Crystals of three elements compared by minimum direct gaps

For 9 crystals of three elements we computed the minimum direct gaps at the TASK level in VASP. The results are given in the following table. All calculations start from structures relaxed with r2SCAN. The mean atomic mass is not a calculated result. It follows directly from the formula.

```
crystal   structure  mean atomic mass (u)  minimum direct gap (eV)
ZrZnF6          R-3                 33.82                      7.4
NaAlS2        I-42d                 28.52                      5.8
TiZnF6          R-3                 28.40                      5.1
Mg2TeSe       I-42d                 63.80                      4.5
NbInO4         P2/c                 45.29                      4.4
ZrTiO4           Pc                 33.85                      3.8
ZnSnO3          R-3                 46.42                      3.2
Zn5Te4Se         Cm                 91.63                      2.5
Sn3TeSe2       C2/c                106.95                      0.2
```

For the minimum direct gap, the range runs from 0.2 eV for Sn3TeSe2 up to 7.4 eV for ZrZnF6. As a rule of thumb for this table, the higher the mean atomic mass, the smaller the minimum direct gap, although the trend is not strict. For ZrZnF6 against TiZnF6 it works the other way: the higher mean atomic mass belongs to ZrZnF6 (33.82 u against 28.40 u), but the minimum direct gap of ZrZnF6 is larger (7.4 eV against 5.1 eV). The same happens with Mg2TeSe and ZrTiO4. The mean atomic mass of Mg2TeSe, at 63.80 u, is higher than the 33.85 u of ZrTiO4, but the minimum direct gap of Mg2TeSe is larger, at 4.5 eV against 3.8 eV. If we take only the 3 crystals that contain selenium, the mean minimum direct gap is 2.4 eV. For the rest it is 5.0 eV.